Below are 9 crystals of space group P-3m1 that contain ruthenium with their lattice parameter a and elastic constant C44. All values are calculated: SevenNet-0, run in SevenNet 0.13.0.

\begin{tabular}{lrr}
\hline
crystal & a (Å) & C44 (GPa) \\
\hline
Al6Co2NiRu3 & 4.158 & 44.78 \\
Al2Cu9Ru & 4.120 & 13.74 \\
Co2NiRu3 & 4.088 & 34.51 \\
Ni3RuSi2 & 3.932 & 47.66 \\
Ni2RuSi6 & 3.861 & 13.29 \\
Co2RuSi6 & 3.743 & 29.11 \\
Ti4Ru2CN & 3.003 & 56.04 \\
IrRu6 & 2.721 & 36.60 \\
NiRu2 & 2.610 & 16.95 \\
\hline
\end{tabular}

Ti4Ru2CN has the highest elastic constant C44 in the table, 56.04 GPa. Ni2RuSi6 has the lowest, 13.29 GPa. There is no obvious link between the elastic constant C44 and the lattice parameter a in these data.